The minimum optical phonon frequency, maximum zone-centre phonon frequency without LO shift and elastic constant C44 of crystals of space group F-43m that contain copper from calculation

For 16 crystals of space group F-43m that contain copper, the minimum optical phonon frequency, maximum zone-centre phonon frequency without LO shift and elastic constant C44 were computed at the SevenNet-l3i5 level with SevenNet. The values are given in the table.

| crystal | min. optical phonon at Γ (cm⁻¹) | max. phonon at Γ, no LO shift (cm⁻¹) | C44 (GPa) |
|---|---|---|---|
| Al4CdCuO8 | 136.52 | 783.56 | 83 |
| MgAl4CuO8 | 146.78 | 724.85 | 101 |
| Cu4SiSnO8 | −89.13 | 701.21 | 40 |
| LiBeCuIr | 151.03 | 568.07 | 86 |
| LiMn4CuS8 | 90.37 | 441.64 | 28 |
| LiZr4CuS8 | 60.88 | 399.13 | 22 |
| VCr4CuS8 | 112.15 | 368.40 | 36 |
| YCu4Au | 72.05 | 275.34 | 43 |
| CoNi2Cu | 167.32 | 272.96 | 145 |
| Ga5CuSe8 | 24.56 | 235.54 | 34 |
| In5CuSe8 | 27.49 | 187.90 | 24 |
| GaNiCuAg | 135.60 | 180.74 | 51 |
| CuPdPtSn | 94.18 | 166.72 | 49 |
| GaNiCuAu | 113.02 | 161.86 | 37 |
| Cu2AuPt | 109.05 | 145.18 | 37 |
| CuAuPtSn | 64.61 | 136.52 | 13 |

The calculations placed CoNi2Cu at the top of the range in elastic constant C44, with 145 GPa, and CuAuPtSn at the bottom, with 13 GPa. A higher elastic constant C44 was, as a rule, accompanied by a higher minimum optical phonon frequency. Against this tendency, the elastic constant C44 of Cu4SiSnO8 (40 GPa) exceeded that of LiMn4CuS8 (28 GPa), while the minimum optical phonon frequency of Cu4SiSnO8, at −89.13 cm⁻¹, was lower than that of LiMn4CuS8, at 90.37 cm⁻¹. A second deviation was observed for YCu4Au, whose elastic constant C44 of 43 GPa exceeded the 36 GPa of VCr4CuS8, and whose minimum optical phonon frequency of 72.05 cm⁻¹ was nonetheless lower than that of VCr4CuS8 (112.15 cm⁻¹).

Where a negative frequency appeared in the table, it represented an imaginary mode, and the corresponding structure was therefore taken as not stable in this form.